**Computed lattice parameter a and Fermi velocity for a set of crystals of space group P-6m2 that contain nitrogen**

Calculations with PBE in VASP supply the lattice parameter a and Fermi velocity of the 12 crystals of space group P-6m2 that contain nitrogen gathered in the following table. The mean atomic mass in the table is not a result of the calculations but follows from the formula.

| crystal | a (Å) | mean Fermi velocity (×10⁵ m/s) | mean atomic mass (u) |
|---|---|---|---|
| TaNiN2 | 2.966 | 1.8 | 67 |
| TaMnN2 | 2.912 | 2.1 | 66 |
| Ti2IN | 3.237 | 2.2 | 59 |
| TaRuN2 | 2.950 | 2.5 | 78 |
| Ti2BrN | 3.084 | 2.5 | 47 |
| RuMoN2 | 2.874 | 3.2 | 56 |
| Ta2CN | 3.004 | 3.9 | 97 |
| Zr2NCl | 3.150 | 4.0 | 58 |
| ZrNbN2 | 3.070 | 4.2 | 53 |
| Hf2NCl | 3.097 | 4.3 | 102 |
| VWN2 | 2.829 | 4.3 | 66 |
| WMoN2 | 2.862 | 6.1 | 77 |

No clear connection between the lattice parameter a and the Fermi velocity appears in these data. Across the table, the Fermi velocity is highest for WMoN2 (6.1 ×10⁵ m/s) and lowest for TaNiN2 (1.8 ×10⁵ m/s).